On the gap between filled and empty levels and maximum atomic spin moment of point defects in crystals that contain oxygen

The 18 point defects in crystals that contain oxygen in the following table are characterised by their gap between filled and empty levels and maximum atomic spin moment, each value being the result of a calculation with PBEsol in VASP.

```
crystal      crystal structure                                                    defect  gap between filled and empty levels (eV)  max. spin moment of an atom (μB)
VSeO4                   P2_1/c                                                  3.12% Cl                                     0.000                               1.1
ZrSiO4                I4_1/amd                                 H-doped, cell of 36 atoms                                     0.161                               0.3
MgAlGaO4                  Imma                              Mg vacancy, cell of 27 atoms                                     0.049                               0.4
TiO2                    rutile                              Ti vacancy, cell of 23 atoms                                     0.018                               0.8
ZrHf2TiO8                   Pm                                In-doped, cell of 24 atoms                                     0.042                               0.3
Li2V2MnFeO8               C2/m  O vacancy (next to 1 Fe, 1 Li and 1 V), cell of 41 atoms                                     0.000                               4.2
HfTi3O8                   C222                                In-doped, cell of 36 atoms                                     0.234                               0.4
Hf2FeNiO6                   R3                                                    25% Ga                                     0.000                               3.8
LuScSi2O7                   C2                                Sb-doped, cell of 44 atoms                                     0.269                               0.2
TaNbO5                    P2/m                                 H-doped, cell of 28 atoms                                     0.081                               0.2
ScTaO4                    P2_1                                                   6.25% N                                     0.655                               0.4
Sc2Si2O7                  C2/m                                                    25% Mg                                     0.000                               0.2
Ba2ZrTiO6                Fm-3m                 O vacancy (site 2 of 3), cell of 29 atoms                                     0.000                               0.0
Al2O3                     C2/m                                Ge-doped, cell of 30 atoms                                     0.000                               0.3
In2SiGeO7                   Cm                              In vacancy, cell of 32 atoms                                     0.000                               0.5
LiCrO2                    R-3m                                 N-doped, cell of 28 atoms                                     0.348                               2.8
GeNi2O4                 spinel                                Pb-doped, cell of 28 atoms                                     0.000                               1.5
TiSiO4                    P321                                Ag-doped, cell of 36 atoms                                     0.478                               0.8
```

In this table the maximum atomic spin moment does not follow the gap between filled and empty levels in any evident manner. The largest maximum atomic spin moment in the table belongs to the O vacancy in Li2V2MnFeO8 and the smallest to the O vacancy in Ba2ZrTiO6, the two values being 4.2 μB and 0.0 μB.